Computed values for films that contain cobalt: surface energy and mean nearest-neighbour distance

Calculations with SevenNet-0 in SevenNet give the surface energy and mean nearest-neighbour distance for each of the 11 films that contain cobalt in the table.

\begin{tabular}{lrrrr}
\hline
crystal & crystal structure & film & surface energy (J/m²) & mean nearest-neighbour distance (Å) \\
\hline
CoCu(10-10) & NiAs type & 8.6 Å & 1.639 & 2.429 \\
CoNi2Si6(100) & Immm & 7.5 Å & 0.962 & 2.299 \\
CoNiSi3Ge(11-20) & R3m & 3.8 Å & 1.003 & 2.303 \\
FeCoNi(110) & I4mm & 6.9 Å & 1.901 & 2.430 \\
Co2SiGe(001) & P2\_1 & 13.5 Å & 1.377 & 2.314 \\
MnCoNiPd(110) & Pmm2 & 6.5 Å & 1.185 & 2.449 \\
FeCo2Ge(110) & Heusler & 4.0 Å & 1.975 & 2.431 \\
Al2CoRu(110) & P4/mmm & 8.2 Å & 2.309 & 2.460 \\
Co4Ni(001) & Immm & 6.1 Å & 2.187 & 2.417 \\
NbCo3(0001) & P6\_3/mmc & 8.3 Å & 1.681 & 2.501 \\
CoMo(101) & P4/mmm & 8.5 Å & 2.316 & 2.558 \\
\hline
\end{tabular}

With 2.558 Å, the mean nearest-neighbour distance of CoMo(101) is the largest in the table. The mean nearest-neighbour distance of CoNi2Si6(100), 2.299 Å, is the smallest. On the whole, the surface energy and the mean nearest-neighbour distance rise together: where the surface energy is higher, the mean nearest-neighbour distance is mostly larger too. Compare Co4Ni(001) with MnCoNiPd(110): the surface energy is higher for Co4Ni(001) (2.187 J/m²) than for MnCoNiPd(110) (1.185 J/m²), while the mean nearest-neighbour distance of Co4Ni(001) (2.417 Å) is smaller than that of MnCoNiPd(110) (2.449 Å). This is an exception to the tendency. The comparison of FeCo2Ge(110) with NbCo3(0001) shows the same kind of departure. Although FeCo2Ge(110) has a higher surface energy than NbCo3(0001) (1.975 J/m² versus 1.681 J/m²), its mean nearest-neighbour distance is smaller, 2.431 Å as opposed to 2.501 Å.